For 9 crystals of space group Pm, the table lists minimum optical phonon frequency, volume per atom and maximum zone-centre phonon frequency without LO shift as calculated at the SevenNet-l3i5+D3(BJ) level in SevenNet 0.13.0.

```json
[
  {"crystal": "La2In2N3F3", "min. optical phonon at Γ (cm⁻¹)": 49.71, "volume per atom (Å³)": 16.08, "max. phonon at Γ, no LO shift (cm⁻¹)": 615},
  {"crystal": "WMo3S8", "min. optical phonon at Γ (cm⁻¹)": 68.46, "volume per atom (Å³)": 17.30, "max. phonon at Γ, no LO shift (cm⁻¹)": 458},
  {"crystal": "NaCuH2S2", "min. optical phonon at Γ (cm⁻¹)": 32.51, "volume per atom (Å³)": 15.15, "max. phonon at Γ, no LO shift (cm⁻¹)": 2576},
  {"crystal": "Mo4TeSe6S", "min. optical phonon at Γ (cm⁻¹)": 15.16, "volume per atom (Å³)": 20.19, "max. phonon at Γ, no LO shift (cm⁻¹)": 387},
  {"crystal": "GaInSeS", "min. optical phonon at Γ (cm⁻¹)": 15.72, "volume per atom (Å³)": 25.68, "max. phonon at Γ, no LO shift (cm⁻¹)": 302},
  {"crystal": "In4Se3S", "min. optical phonon at Γ (cm⁻¹)": 31.73, "volume per atom (Å³)": 28.95, "max. phonon at Γ, no LO shift (cm⁻¹)": 262},
  {"crystal": "Hf2PS2Cl", "min. optical phonon at Γ (cm⁻¹)": 68.89, "volume per atom (Å³)": 22.04, "max. phonon at Γ, no LO shift (cm⁻¹)": 343},
  {"crystal": "NaLiH2S2", "min. optical phonon at Γ (cm⁻¹)": -156.40, "volume per atom (Å³)": 16.15, "max. phonon at Γ, no LO shift (cm⁻¹)": 2607},
  {"crystal": "BiSb3Te2Se4", "min. optical phonon at Γ (cm⁻¹)": 36.82, "volume per atom (Å³)": 28.24, "max. phonon at Γ, no LO shift (cm⁻¹)": 186}
]
```

The volume per atom ranges from 15.15 Å³ for NaCuH2S2 to 28.95 Å³ for In4Se3S. Crystals with a larger volume per atom mostly have a lower maximum zone-centre phonon frequency without LO shift. In4Se3S and BiSb3Te2Se4 go against this: In4Se3S has the larger volume per atom of the two (28.95 Å³ against 28.24 Å³), yet its maximum zone-centre phonon frequency without LO shift is higher (262 cm⁻¹ against 186 cm⁻¹). Where the table gives a negative phonon frequency, the frequency is imaginary. In that case I regard the structure as unstable in this form.